### Minimum optical phonon frequency, Debye temperature and elastic constant C13 across crystals of three elements

Take 8 crystals of three elements. Their minimum optical phonon frequency, Debye temperature and elastic constant C13, as listed below, were obtained from PET-OMat-S calculations in UPET.

| crystal | structure | min. optical phonon at Γ (cm⁻¹) | elastic Debye temperature (K) | C13 (GPa) |
|---|---|---|---|---|
| Hg5Te2S3 | I-4m2 | 16 | 149.46 | 36.68 |
| W5MoN6 | P-6m2 | 41 | 463.52 | 258.70 |
| Ga2InSb3 | I-4m2 | 41 | 213.86 | 30.64 |
| Zn5Te2S3 | I-4m2 | 45 | 276.28 | 44.32 |
| CaHgSn2 | P4/mmm | 45 | 158.21 | 25.02 |
| NiIrRu | P3m1 | 107 | 437.66 | 137.37 |
| Al3NiCu | P3m1 | 159 | 553.84 | 51.94 |
| ZrCrN2 | P-6 | 160 | 577.10 | 101.56 |

ZrCrN2 has the highest minimum optical phonon frequency here, 160 cm⁻¹. Hg5Te2S3 has the lowest, 16 cm⁻¹. Put the minimum optical phonon frequency next to the Debye temperature. Where the minimum optical phonon frequency is higher, the Debye temperature is mostly higher as well. Zn5Te2S3 and W5MoN6 break the pattern. The minimum optical phonon frequency of Zn5Te2S3 is higher: 45 cm⁻¹ against 41 cm⁻¹. But its Debye temperature is lower: 276.28 K against 463.52 K.